Exercise: density and volume per atom for crystals of space group Cm

The density and volume per atom of 11 crystals of space group Cm were calculated with PBE. The program was VASP. The results are in the table. Note the mean atomic mass column. It is taken from the formula, not from the calculations.

| crystal | mean atomic mass (u) | density (g/cm³) | volume per atom (Å³) |
|---|---|---|---|
| MgZn4SnO6 | 41.7 | 5.2 | 13.27 |
| GeSnSb2Te5 | 119.2 | 5.9 | 33.34 |
| Al8In2Sb2As3P5 | 53.4 | 3.6 | 24.33 |
| TaSi2Ge2C | 65.7 | 6.3 | 17.46 |
| ScAl4GaN6 | 25.6 | 3.7 | 11.44 |
| Si6GeSn | 45.0 | 3.3 | 22.49 |
| Si4Ge4SnC3 | 46.5 | 4.5 | 17.03 |
| Mg2Zn2CdO5 | 37.2 | 4.7 | 13.09 |
| GaIn3Sb2As2 | 100.9 | 5.3 | 31.41 |
| Ta5WC2N4 | 97.4 | 13.9 | 11.65 |
| InAlN2 | 42.5 | 5.4 | 13.15 |

Sort the crystals by mean atomic mass. The volume per atom then mostly grows as well. So a higher mean atomic mass tends to mean a larger volume per atom. Ta5WC2N4 has a higher mean atomic mass than Si6GeSn (97.4 u against 45.0 u). Yet its volume per atom is smaller: 11.65 Å³ against 22.49 Å³.